Energy above the bulk and band gap in a set of sheets that contain zinc

This table gives calculated values of the energy above the bulk and band gap for 19 sheets that contain zinc, with every calculation done in VASP 6.6.1 at the rev-vdW-DF2 level.

```
crystal	form	energy above the bulk (J/m²)	band gap (eV)
Zn3CdCl8	2 layers	0.213	3.99
MgZnI4	single layer	0.218	2.00
ZnCl2	2 layers	0.220	4.25
MnZnBr4	2 layers	0.226	1.31
ZnPbO2	2 layers	0.272	0.00
ZnSnSeS	single layer	0.287	1.76
ZnPS3	single layer	0.290	2.15
ZnSnS2	3 layers	0.292	1.07
TiZnAs2S8	2 layers	0.298	0.31
ZnSnTe2	2 layers	0.349	0.33
ZnBi2Te4	2 layers	0.355	0.33
Zn3SiSe	single layer	0.392	0.00
ZnSiTe3	2 layers	0.422	0.00
ZnCdH4O4	single layer	0.480	2.07
ZnPtO2	2 layers	0.493	0.70
ZnIn2S4	2 layers	0.566	0.00
ZnGeSb2	2 layers	0.601	0.00
Zn2In2S5	single layer	0.748	0.00
ZnSnTeSe	2 layers	1.163	0.00
```

The two ends of the range of energy above the bulk are ZnSnTeSe, with the highest energy above the bulk of 1.163 J/m², and Zn3CdCl8, with the lowest energy above the bulk of 0.213 J/m². The band gap and the energy above the bulk appear to be inversely linked, since a larger band gap generally comes with a lower energy above the bulk in this set.

One exception can be seen when comparing ZnCdH4O4 with ZnPbO2. Although ZnCdH4O4 has the larger band gap (2.07 eV against 0.00 eV), its energy above the bulk of 0.480 J/m² is higher than that of ZnPbO2, which is 0.272 J/m². The 3 crystals that contain selenium have a mean energy above the bulk of 0.614 J/m², compared with 0.378 J/m² for the rest.